The table lists density, formation energy, net spin moment per atom and mean nearest-neighbour distance for 11 crystals that contain gadolinium. All values were obtained from LDA calculations in VASP.

```
crystal,density (g/cm³),formation energy (eV/atom),net moment per atom (μB),mean nearest-neighbour distance (Å)
LaGdB8C4 (I4/mmm),5.7,0.026,0.475,1.74
BaGd (CsCl type),6.3,0.283,3.740,3.69
GdScAlN3 (Imm2),6.6,-1.724,1.167,2.14
GdSc (CsCl type),6.6,0.057,3.550,3.21
GdAlO3 (P3m1),6.6,-3.325,1.400,1.98
GdScO3 (P3m1),6.9,-3.828,1.400,2.14
La3GdO6 (P3m1),7.4,-3.805,0.700,2.36
LaGdO3 (P3m1),7.9,-3.820,1.400,2.32
GdGaO3 (R3c),8.4,-3.065,1.400,2.00
GdZn (CsCl type),8.7,-0.353,3.666,3.02
GdAu (CsCl type),13.2,-0.852,3.519,3.07
```

Among all entries, BaGd has the largest net spin moment per atom at 3.740 μB, while LaGdB8C4 has the smallest at 0.475 μB. Crystals with a larger mean nearest-neighbour distance tend to have a larger net spin moment per atom as well. Compared with GdAlO3, La3GdO6 has a larger mean nearest-neighbour distance (2.36 Å versus 1.98 Å) and yet a smaller net spin moment per atom (0.700 μB versus 1.400 μB). Crystals that contain lanthanum (3 in total) have a mean net spin moment per atom of 0.858 μB, against 2.480 μB for the others.